**Table of band gaps for crystals that contain chlorine**

The table lists band gaps for 11 crystals that contain chlorine, calculated with revPBE in GPAW. All crystal structures had been relaxed with PBEsol before these calculations. Unlike the other columns, the mean atomic mass is fixed by the formula alone.

```
crystal     structure  band gap (eV)  mean atomic mass (u)
BaCl2           P-62m            4.7                    69
PbCl2            Pnma            3.9                    93
LaBrCl2            Pm            3.6                    72
Rb2CuSbCl6      P-3m1            1.9                    57
NaCl        rock salt            5.5                    29
Au2BrCl          Amm2            0.0                   127
Cs2NaSbCl6      Fm-3m            3.1                    62
Mg2AlTlCl8       Cmmm            3.5                    47
Li2AgCl3         Immm            2.7                    38
TiCl2        fluorite            1.1                    40
LiVCl4         I4_1md            0.0                    33
```

Here the band gap gives no clear indication of the mean atomic mass. Calculations of this kind do not show whether all of these crystals can be made. Some exist only on paper.